The table lists the lattice parameter a and density of 21 crystals with the rock-salt structure, calculated with PBE in VASP. The mean atomic mass is simply worked out from the formula, not obtained from the calculations.

```
crystal  a (Å)  mean atomic mass (u)  density (g/cm³)
BiTe     6.502                168.29             8.14
NbC      4.491                 52.46             7.70
CrBr     5.777                 65.95             4.54
CaRu     5.674                 70.57             5.13
NdHf     6.241                161.37             8.82
CaOs     5.801                115.15             7.84
CuI      5.741                 95.22             6.68
BiC      5.143                110.50            10.79
AlC      4.268                 19.50             3.33
TiSn     5.601                 83.29             6.30
TlF      5.678                111.69             8.11
TiTe     5.656                 87.73             6.44
NbSi     5.149                 60.50             5.90
YSb      6.207                105.33             5.85
InSb     6.149                118.29             6.76
KPt      6.462                117.09             5.76
BeIr     4.567                100.62            14.03
LaP      6.052                 84.94             5.09
BaTe     7.089                132.47             4.94
BSe      4.695                 44.89             5.76
VBe      4.536                 29.98             4.27
```

No crystal in the table has a lattice parameter a above that of BaTe, which is 7.089 Å, and none has one below that of AlC, which is 4.268 Å. Crystals with a larger lattice parameter a tend to have a higher mean atomic mass as well, though not without exception. An exception can be seen in CrBr and BiC. With a lattice parameter a of 5.777 Å against 5.143 Å, CrBr has the larger lattice parameter a, and still its mean atomic mass is lower: 65.95 u against 110.50 u for BiC. BeIr and VBe almost share a lattice parameter a (4.567 Å, 4.536 Å), while their mean atomic mass values, 100.62 u and 29.98 u, lie clearly apart.